Table of crystals that contain magnesium with their computed formation energy and band gap

The table below lists 13 crystals that contain magnesium with their formation energy and band gap. All of these values come from PBE calculations run in VASP 6.6.1.

| crystal | formation energy (eV/atom) | band gap (eV) |
|---|---|---|
| MgCdSn4O6 (P3m1) | -1.17 | 0.000 |
| MgCuSeS (Pmm2) | -0.65 | 0.000 |
| Mg3Mn2Cd3O8 (Pmm2) | -1.68 | 0.000 |
| MgSc3Ag4 (Im-3m) | -0.25 | 0.000 |
| SrCaMg4 (P6_3mc) | -0.10 | 0.000 |
| MgSn7O8 (R3m) | -1.15 | 0.265 |
| Mg2Cd2HgTe5 (P3m1) | -0.56 | 0.316 |
| MgCu2O4 (I4_1/amd) | -1.08 | 0.455 |
| MgCdPb2O4 (Pm) | -1.40 | 2.023 |
| Mg5CdO6 (P2/m) | -2.39 | 2.701 |
| MgO (zinc blende) | -2.63 | 3.482 |
| MgHfTa2O8 (C2) | -2.98 | 3.841 |
| MgSO4 (Cmcm) | -1.96 | 5.506 |

If you sort by band gap, the formation energy tends to drop as you go along. It is a tendency, not a strict rule. Mg2Cd2HgTe5 and MgCdSn4O6 go against the trend. Mg2Cd2HgTe5 has the larger band gap of the two (0.316 eV versus 0.000 eV), but its formation energy of -0.56 eV/atom is higher than the -1.17 eV/atom we get for MgCdSn4O6.